Calculated density of states near the Fermi level, Fermi velocity, maximum atomic spin moment and degree of spin polarisation near the Fermi level for crystals with the Heusler structure

For 10 crystals with the Heusler structure, density of states near the Fermi level, Fermi velocity, maximum atomic spin moment and degree of spin polarisation near the Fermi level were calculated with WC using FLEUR MaX-R8.1 and are tabulated below. The structures used here were relaxed with PBEsol in advance.

| crystal | DOS within 0.2 eV of the Fermi level (states/eV per atom) | mean Fermi velocity (×10⁵ m/s) | max. spin moment of an atom (μB) | degree of spin polarisation (%) |
|---|---|---|---|---|
| MnGaPt2 | 0.52 | 6.03 | 3.59 | 18.4 |
| MnNi2Sn | 0.67 | 4.38 | 3.45 | 28.0 |
| MnAlNi2 | 0.68 | 4.20 | 3.19 | 33.3 |
| NbMn2Al | 0.76 | 2.35 | 1.13 | 92.3 |
| TaMn2Al | 0.77 | 2.30 | 1.11 | 92.8 |
| AlFe2Mo | 0.92 | 1.86 | 0.45 | 81.9 |
| VFe2Sn | 1.05 | 1.42 | 0.58 | 77.8 |
| Co2NiGe | 1.30 | 2.24 | 0.93 | 56.1 |
| Co2WSi | 1.40 | 2.01 | 0.42 | 49.2 |
| LaCeMg2 | 2.43 | 1.21 | 0.82 | 55.8 |

A higher Fermi velocity tends to go with a larger maximum atomic spin moment, with some exceptions. The trend does not hold for Co2WSi and LaCeMg2. Co2WSi has the higher Fermi velocity, 2.01 ×10⁵ m/s against 1.21 ×10⁵ m/s, but its maximum atomic spin moment is smaller, 0.42 μB against 0.82 μB. Of all entries, MnGaPt2 has the largest maximum atomic spin moment and Co2WSi the smallest maximum atomic spin moment, at 3.59 μB and 0.42 μB.